Results for crystals of three elements (mean nearest-neighbour distance and density of states near the Fermi level)

Here are 11 crystals of three elements. For each I give the mean nearest-neighbour distance and density of states near the Fermi level as I calculated them at the r2SCAN level with VASP.

| crystal | mean nearest-neighbour distance (Å) | DOS within 0.2 eV of the Fermi level (states/eV per atom) |
|---|---|---|
| ZrGaNi2 (Heusler) | 2.625 | 0.761 |
| AlRe2B2 (Cmmm) | 2.120 | 0.274 |
| CaMgH4 (P4/mmm) | 2.156 | 0.039 |
| LiIn2F6 (P321) | 2.011 | 0.139 |
| ZrTaSi (Ima2) | 2.670 | 0.512 |
| Hf2TaN (Cmmm) | 2.194 | 0.396 |
| TiMoSi2 (Pmn2_1) | 2.508 | 0.438 |
| Ti3InC (Pm-3m) | 2.293 | 0.633 |
| TiCoSi (half-Heusler) | 2.399 | 1.795 |
| GaSnH5 (Immm) | 1.811 | 0.158 |
| ZrNiCu (P-62m) | 2.525 | 0.701 |

TiCoSi comes out on top in density of states near the Fermi level at 1.795 states/eV per atom, while CaMgH4 sits at the bottom with 0.039 states/eV per atom. As far as I can see, mean nearest-neighbour distance and density of states near the Fermi level tend to rise together here. Compare ZrTaSi with TiCoSi. The mean nearest-neighbour distance of ZrTaSi is 2.670 Å, that of TiCoSi 2.399 Å, but the density of states near the Fermi level of ZrTaSi, 0.512 states/eV per atom, is lower than that of TiCoSi, 1.795 states/eV per atom.